Cohesive energies of crystals of two elements

Listed here are 6 crystals of two elements with their cohesive energies, calculated with r2SCAN+rVV10 in the unnamed plane-wave code. The column for mean atomic mass is derived from the formula alone.

```json
[
  {"crystal": "ZnSe", "structure": "F-43m", "cohesive energy (eV/atom)": 3.0, "mean atomic mass (u)": 72.2},
  {"crystal": "GeTe", "structure": "Fm-3m", "cohesive energy (eV/atom)": 3.3, "mean atomic mass (u)": 100.1},
  {"crystal": "NiAl", "structure": "CsCl type", "cohesive energy (eV/atom)": 5.0, "mean atomic mass (u)": 42.8},
  {"crystal": "Zr2Si", "structure": "I4/mcm", "cohesive energy (eV/atom)": 6.4, "mean atomic mass (u)": 70.2},
  {"crystal": "Hf2Si", "structure": "I4/mcm", "cohesive energy (eV/atom)": 6.9, "mean atomic mass (u)": 128.4},
  {"crystal": "Ta2O5", "structure": "Pmmn", "cohesive energy (eV/atom)": 7.5, "mean atomic mass (u)": 63.1}
]
```

The cohesive energy ranges from 3.0 eV/atom for ZnSe to 7.5 eV/atom for Ta2O5. The mean atomic mass shows no clear trend with the cohesive energy.